The following values of electron affinity, minimum direct gap and ionisation energy for 18 films with (110) faces that contain sulfur are calculated, not measured. The calculations used HSE06@PBE as implemented in GPAW. These calculations start from structures that had already been relaxed with r2SCAN.

| crystal | crystal structure | film | electron affinity (eV) | minimum direct gap (eV) | ionisation energy (eV) |
|---|---|---|---|---|---|
| SnSeS(110) | Imma | 8.0 Å | 4.9 | 1.50 | 6.381 |
| InAgS2(110) | Pna2_1 | 10.6 Å | 4.8 | 1.82 | 6.615 |
| SnS2(110) | I-42d | 13.6 Å | 4.7 | 2.62 | 7.273 |
| CdHgS2(110) | Pmn2_1 | 14.6 Å | 4.6 | 1.70 | 6.345 |
| Zn3SO2(110) | Cmc2_1 | 15.3 Å | 4.4 | 3.07 | 7.506 |
| ZrSeS(110) | Imma | 5.3 Å | 4.1 | 2.35 | 6.291 |
| AgGaS2(110) | I-42d | 8.2 Å | 3.9 | 2.94 | 6.812 |
| Cd3SeS2(110) | Cmc2_1 | 6.3 Å | 3.8 | 2.80 | 6.644 |
| Zn2CdS3(110) | Cmc2_1 | 11.7 Å | 3.6 | 3.18 | 6.795 |
| PbS(110) | rock salt | 12.5 Å | 3.2 | 1.70 | 4.925 |
| Ba2MgSO6(110) | Fm-3m | 11.0 Å | 3.2 | 3.00 | 6.221 |
| BeS(110) | zinc blende | 10.3 Å | 3.2 | 4.50 | 7.118 |
| ZnS(110) | zinc blende | 3.8 Å | 2.9 | 4.00 | 6.945 |
| Mg2SeS(110) | P4/mmm | 13.3 Å | 2.8 | 3.24 | 6.023 |
| Pb2SeS(110) | P4/mmm | 6.0 Å | 2.7 | 2.07 | 4.791 |
| NaLuSeS(110) | I4_1md | 11.9 Å | 2.4 | 3.20 | 5.556 |
| Sr2SeS(110) | P4/mmm | 9.3 Å | 1.7 | 3.48 | 5.189 |
| Li2S(110) | antifluorite | 4.0 Å | 1.6 | 4.38 | 5.948 |

As a rule, though not always, a larger electron affinity comes with a smaller minimum direct gap. Zn3SO2(110) does not follow this pattern: its electron affinity is larger than that of PbS(110) (4.4 eV against 3.2 eV), yet its minimum direct gap is larger (3.07 eV against 1.70 eV). Of the crystals listed, SnSeS(110) has the largest electron affinity (4.9 eV) and Li2S(110) the smallest (1.6 eV).